Calculations with UPET 0.3.1 at the PET-OMat-S level have now been completed for 13 films with (100) faces, and the table gives their surface energy and mean nearest-neighbour distance.

| crystal | crystal structure | film | surface energy (J/m²) | mean nearest-neighbour distance (Å) |
|---|---|---|---|---|
| GaSn(100) | I-4m2 | 11.1 Å | 0.33 | 2.8162 |
| NbW(100) | Cmmm | 8.0 Å | 3.05 | 2.7010 |
| SrZnCuGe2(100) | I-4m2 | 4.2 Å | 0.77 | 2.6134 |
| BaNi2As2(100) | I4/mmm | 6.2 Å | 0.64 | 2.5154 |
| Fe5Ni2(100) | C2/m | 8.2 Å | 2.32 | 2.4486 |
| AlNiCu(100) | I4mm | 5.9 Å | 1.89 | 2.4404 |
| Ga5SbAs2P2(100) | I-4m2 | 4.0 Å | 0.45 | 2.3962 |
| Ta5MoC6(100) | C2/m | 9.4 Å | 2.73 | 2.1644 |
| NaNiO2(100) | C2/m | 7.5 Å | 1.07 | 1.9971 |
| Si2GeC(100) | Pmn2_1 | 5.0 Å | 0.91 | 1.9942 |
| HfTiO4(100) | I-4m2 | 7.7 Å | 0.68 | 1.9118 |
| ZrTiO4(100) | I-4m2 | 5.8 Å | 0.69 | 1.9080 |
| LiCoPO4(100) | I-4 | 7.1 Å | 0.63 | 1.6546 |

Here, mean nearest-neighbour distance seems unrelated to surface energy. Ranked by surface energy, NbW(100) stands at the top with 3.05 J/m² and GaSn(100) at the bottom with 0.33 J/m².